This table covers 7 crystals that contain oxygen. The columns give density, volume per atom and band gap, calculated with PBEsol+U in the unnamed code.

```json
[
  {"crystal": "TiO2", "structure": "rutile", "density (g/cm³)": 4.22, "volume per atom (Å³)": 10.469, "band gap (eV)": 2.289},
  {"crystal": "PrO2", "structure": "fluorite", "density (g/cm³)": 7.14, "volume per atom (Å³)": 13.406, "band gap (eV)": 0.000},
  {"crystal": "TiSnPb2O6", "structure": "Fm-3m", "density (g/cm³)": 8.79, "volume per atom (Å³)": 12.791, "band gap (eV)": 2.574},
  {"crystal": "SnSiO4", "structure": "Cmmm", "density (g/cm³)": 5.88, "volume per atom (Å³)": 9.927, "band gap (eV)": 2.110},
  {"crystal": "TiO2", "structure": "P4_2/mnm", "density (g/cm³)": 4.22, "volume per atom (Å³)": 10.468, "band gap (eV)": 2.288},
  {"crystal": "Ba2TiSnO6", "structure": "P4/mmm", "density (g/cm³)": 6.71, "volume per atom (Å³)": 13.295, "band gap (eV)": 2.113},
  {"crystal": "VPb2BiO6", "structure": "P4/mmm", "density (g/cm³)": 9.11, "volume per atom (Å³)": 14.041, "band gap (eV)": 0.000}
]
```

A larger volume per atom mostly goes with a higher density. TiO2 (rutile) and SnSiO4 break the trend. The volume per atom is larger for TiO2 (rutile) (10.469 Å³) than for SnSiO4 (9.927 Å³). The density is lower for TiO2 (rutile) (4.22 g/cm³) than for SnSiO4 (5.88 g/cm³). Density is the mean atomic mass divided by the volume per atom. With mass in u and volume in Å³, multiply by 1.6605 to get g/cm³.